For 21 crystals of space group I-42d, we calculated the elastic constant C44 and minimum optical phonon frequency. The calculations used PET-OMat-S and were carried out in UPET 0.3.1.

```
crystal,C44 (GPa),min. optical phonon at Γ (cm⁻¹)
Lu2GeTe,3.32,20
GeSe2,14.09,46
NaGaSe2,17.20,52
MgHgTe2,17.69,27
KNiO2,19.29,98
Tl2GeTe,19.51,25
KMnO2,23.72,107
Hg2SeS,23.74,22
Ga2SnTe,24.19,42
In2GeTe,25.02,41
LiInS2,26.01,88
CdSnAs2,26.71,32
LiGaSe2,26.74,72
AlGaBi2,27.00,33
InCuSe2,29.29,54
AlCuTe2,29.41,50
LiGaS2,35.14,119
LiAlS2,35.59,134
MgGeN2,132.03,245
SiSnC2,159.14,163
InBN2,160.76,157
```

Crystals with a higher elastic constant C44 tend to have a higher minimum optical phonon frequency as well. AlGaBi2 and KNiO2 break the pattern. The elastic constant C44 of AlGaBi2, 27.00 GPa, is higher than the 19.29 GPa of KNiO2. Even so, its minimum optical phonon frequency is lower: 33 cm⁻¹ against 98 cm⁻¹. The minimum optical phonon frequency spans a range from 20 cm⁻¹ for Lu2GeTe to 245 cm⁻¹ for MgGeN2. Among the crystals, 6 contain tellurium. Their mean minimum optical phonon frequency is 34 cm⁻¹, compared with 95 cm⁻¹ for the others. Moving one element down its group yields the series LiAlS2 134 cm⁻¹, LiGaS2 119 cm⁻¹, LiInS2 88 cm⁻¹. The minimum optical phonon frequency goes down every time.